Calculated band gap, surface energy and density of states near the Fermi level of films with (11-20) faces

Calculated values (AM05, SIESTA) of the band gap, surface energy and density of states near the Fermi level are listed for 11 films with (11-20) faces.

| crystal | crystal structure | film | band gap (eV) | surface energy (J/m²) | DOS within 0.2 eV of the Fermi level (states/eV per atom) |
|---|---|---|---|---|---|
| SbAs(11-20) | R3m | 4.0 Å | 0.00 | 0.300 | 0.243 |
| Na3N(11-20) | P6/mmm | 8.9 Å | 0.00 | 0.346 | 0.291 |
| Cd2NF(11-20) | R-3m | 5.2 Å | 0.00 | 1.179 | 0.507 |
| LiVO2(11-20) | R-3m | 6.9 Å | 0.00 | 1.617 | 0.532 |
| InCu2Sb(11-20) | P-6m2 | 6.3 Å | 0.00 | 1.036 | 0.575 |
| RbLi4La(11-20) | P6/mmm | 7.8 Å | 0.00 | 0.354 | 0.726 |
| CaMg(11-20) | R-3m | 3.7 Å | 0.00 | 0.740 | 0.961 |
| TiRh(11-20) | R-3m | 8.8 Å | 0.00 | 2.119 | 1.086 |
| AlCoRh(11-20) | P3m1 | 5.4 Å | 0.00 | 2.401 | 1.298 |
| ZrHf(11-20) | WC type | 4.8 Å | 0.00 | 2.042 | 1.349 |
| NiRu2(11-20) | P-3m1 | 3.9 Å | 0.00 | 3.139 | 1.387 |

Surface energy and density of states near the Fermi level mostly rise together: a higher surface energy usually means a higher density of states near the Fermi level. Cd2NF(11-20) and RbLi4La(11-20) go against this. Cd2NF(11-20) has the higher surface energy (1.179 J/m² against 0.354 J/m²), yet its density of states near the Fermi level is lower: 0.507 states/eV per atom against 0.726 states/eV per atom. Surface energy: maximum 3.139 J/m² (NiRu2(11-20)), minimum 0.300 J/m² (SbAs(11-20)).